Calculated mean nearest-neighbour distance and surface energy of films with (11-20) faces that contain nitrogen

The table below collects the calculated mean nearest-neighbour distance and surface energy of 19 films with (11-20) faces that contain nitrogen, obtained with PET-OMAD-S in UPET 0.3.1.

| crystal | crystal structure | film | mean nearest-neighbour distance (Å) | surface energy (J/m²) |
|---|---|---|---|---|
| Ba2N(11-20) | R-3m | 9.9 Å | 2.53 | 0.244 |
| In3P2N(11-20) | P3m1 | 3.9 Å | 2.28 | 0.491 |
| LuCuIN(11-20) | P3m1 | 7.4 Å | 2.11 | 0.676 |
| MgSiN2(11-20) | P3m1 | 6.2 Å | 1.76 | 1.057 |
| InAlN2(11-20) | P3m1 | 8.2 Å | 1.92 | 1.478 |
| YInN2(11-20) | R-3m | 3.4 Å | 2.13 | 1.533 |
| YAlInN3(11-20) | P3m1 | 9.7 Å | 2.06 | 1.651 |
| ScAlN2(11-20) | P3m1 | 5.0 Å | 1.89 | 1.660 |
| RuMoN2(11-20) | P6_3/mmc | 5.8 Å | 2.02 | 2.034 |
| ScInN2(11-20) | R-3m | 4.9 Å | 2.18 | 2.265 |
| LaY4N5(11-20) | R-3m | 5.3 Å | 2.34 | 2.299 |
| AlN(11-20) | wurtzite | 9.4 Å | 1.85 | 2.365 |
| HfTiTaN3(11-20) | P3m1 | 9.2 Å | 2.08 | 2.523 |
| YZrN2(11-20) | R-3m | 13.2 Å | 2.23 | 2.533 |
| NbN(11-20) | NiAs type | 7.4 Å | 2.10 | 2.545 |
| CrMo3C2N2(11-20) | P-6m2 | 4.2 Å | 2.00 | 2.880 |
| TaNbN2(11-20) | P-6m2 | 8.8 Å | 2.13 | 2.924 |
| VN(11-20) | WC type | 6.9 Å | 1.96 | 3.402 |
| Re3N(11-20) | P-6m2 | 7.0 Å | 2.20 | 3.703 |

Here the surface energy and the mean nearest-neighbour distance appear to vary independently of each other.